## Computed electron affinity and ionisation energy of films that contain bismuth

We calculated the electron affinity and ionisation energy of 18 films that contain bismuth with HSE06@PBE in GPAW. The table reports the results. Before these calculations, the structures were relaxed with PBEsol.

```
crystal              crystal structure                     film  electron affinity (eV)  ionisation energy (eV)
Bi2SeO2(101)                    I4/mmm                    7.4 Å                    2.75                    5.30
CaMg2Bi2(11-20)                  P-3m1                    9.5 Å                    3.20                    4.30
TlBiTeSe(11-20)                    R3m                    4.4 Å                    3.29                    5.07
In5Bi2Sb3(110)                       –  12 Å, Bi at the surface                    3.44                    4.40
Pb2Bi2Te5(010)                      Cm                    6.3 Å                    3.46                    4.88
AgBi2S3Cl(010)                  P2_1/m                    4.0 Å                    3.59                    6.09
InBiS3(010)                     P2_1/m                    7.7 Å                    3.60                    6.09
BiF3(010)                         Pnma                    3.6 Å                    3.63                    9.32
AgBiS2(11-20)                     R-3m                    8.0 Å                    3.70                    5.16
Al2Ga4BiSbP4(11-20)                  –   8 Å, Bi at the surface                    3.71                    5.13
NaBiSe2(11-20)                     R3m                    4.9 Å                    3.76                    5.84
BiSbSe3(010)                        Cc                   11.2 Å                    3.82                    5.30
BiSeCl(001)                       Pnma                    7.5 Å                    3.85                    6.40
LaBiSe2O(100)                   P4/nmm                    8.2 Å                    4.03                    5.55
CsBiHF5(11-20)                       –    8 Å, H at the surface                    4.07                    9.58
AgBi2S3Br(010)                  P2_1/m                    8.0 Å                    4.10                    5.87
CsBiClF5(11-20)                      –   8 Å, Cl at the surface                    5.73                    9.56
LiBiO3(11-20)                     R-3c                   10.8 Å                    7.46                    8.71
```

The ionisation energy broadly follows the electron affinity. Compare LaBiSe2O(100) with BiF3(010). The electron affinity is 4.03 eV for LaBiSe2O(100) and 3.63 eV for BiF3(010). The ionisation energy, however, is 5.55 eV for LaBiSe2O(100) and 9.32 eV for BiF3(010), so it is lower for LaBiSe2O(100). A further exception appears when BiSbSe3(010) is compared with AgBi2S3Cl(010). Here BiSbSe3(010) shows the larger electron affinity (3.82 eV against 3.59 eV). Yet its ionisation energy of 5.30 eV is lower than the 6.09 eV found for AgBi2S3Cl(010). For the 3 crystals that contain fluorine, the mean ionisation energy is 9.49 eV. It is 5.61 eV for all other crystals. LaBiSe2O(100) and CsBiHF5(11-20) match closely in electron affinity, at 4.03 eV and 4.07 eV respectively. Their ionisation energies, 5.55 eV and 9.58 eV, do not.